For this exercise, the minimum direct gaps of 12 crystals of space group R3m were calculated with WC, using SIESTA, and collected in the table below. The calculations started from structures that had been relaxed with PBEsol. We obtained the mean atomic mass from the formula of each crystal, not from the calculations.

```
crystal     minimum direct gap (eV)  mean atomic mass (u)
In7As2P5                      0.238                  79.2
GaIn4P5                       0.547                  68.4
Y2CoAgSb2                     0.845                  98.0
ZrGe2N4                       0.861                  41.8
Zn4CdSe5                      0.952                  76.9
AlBiO3                        1.142                  56.8
YSc3InN5                      1.228                  40.9
YGa2InN4                      1.292                  49.9
Al4AsP3                       2.095                  34.5
ScB4N5                        2.105                  15.8
ZnBe3Se2S2                    2.990                  39.3
Sc2O3                         3.549                  27.6
```

The minimum direct gap was largest for Sc2O3 and smallest for In7As2P5, with values of 3.549 eV and 0.238 eV. The table showed a tendency for the minimum direct gap to be smaller in crystals whose mean atomic mass was higher. Comparing AlBiO3 with ZrGe2N4 gave a counterexample. The mean atomic mass of AlBiO3, 56.8 u, was higher than that of ZrGe2N4, 41.8 u, whereas its minimum direct gap, 1.142 eV, was larger than the 0.861 eV found for ZrGe2N4.